This entry records maximum atomic spin moment and surface energy of 10 films with (110) faces. The values were calculated with PBE, using GPAW.

| crystal | crystal structure | film | max. spin moment of an atom (μB) | surface energy (J/m²) |
|---|---|---|---|---|
| Fe2NiRu(110) | P4/mmm | 8.4 Å | 2.887 | 2.00 |
| NiCu(110) | CsCl type | 6.0 Å | 0.394 | 1.74 |
| MnFeNi2(110) | P4/mmm | 3.7 Å | 3.716 | 2.03 |
| MnNiAs(110) | half-Heusler | 4.0 Å | 3.731 | 1.26 |
| CoNiSi(110) | half-Heusler | 9.5 Å | 1.628 | 1.66 |
| Fe3Pd2Pt(110) | P4/mmm | 5.8 Å | 3.136 | 1.89 |
| FeCoNi2(110) | Pmm2 | 6.1 Å | 2.846 | 2.00 |
| Ni(110) | fcc | 8.7 Å | 0.795 | 2.32 |
| Fe(110) | bcc | 8.0 Å | 2.536 | 2.49 |
| HfCoSi(110) | half-Heusler | 4.1 Å | 0.000 | 1.79 |

Across these crystals, the surface energy showed no clear dependence on the maximum atomic spin moment. Averaged over the 5 crystals that contain iron, the surface energy was 2.08 J/m². For the rest it was 1.75 J/m².